Listed below are 6 sheets that contain tin together with their ionisation energy, band gap and electron affinity. All values were obtained from PBE+rVV10L calculations performed in VASP. Before the present calculations, each structure was relaxed with PBE+D3(BJ).

| crystal | form | ionisation energy (eV) | band gap (eV) | electron affinity (eV) |
|---|---|---|---|---|
| SnO | 4 layers | 4.3 | 0.3 | 4.013 |
| SnSe2 | 2 layers | 6.0 | 0.6 | 5.322 |
| Sn3Se4S2 | single layer | 6.0 | 0.8 | 5.213 |
| PtSnSe4 | single layer | 5.5 | 0.8 | 4.671 |
| SnSeS | 2 layers | 6.1 | 0.8 | 5.265 |
| SnO2 | single layer | 8.4 | 2.6 | 5.788 |

The electron affinity and the ionisation energy broadly increase together: where the electron affinity is larger, the ionisation energy is usually higher. SnSe2 and SnSeS run against the tendency: with an electron affinity of 5.322 eV against 5.265 eV, SnSe2 has the larger electron affinity, whereas its ionisation energy, 6.0 eV against 6.1 eV, is lower. Of the crystals listed, SnO2 has the highest ionisation energy (8.4 eV) and SnO the lowest (4.3 eV).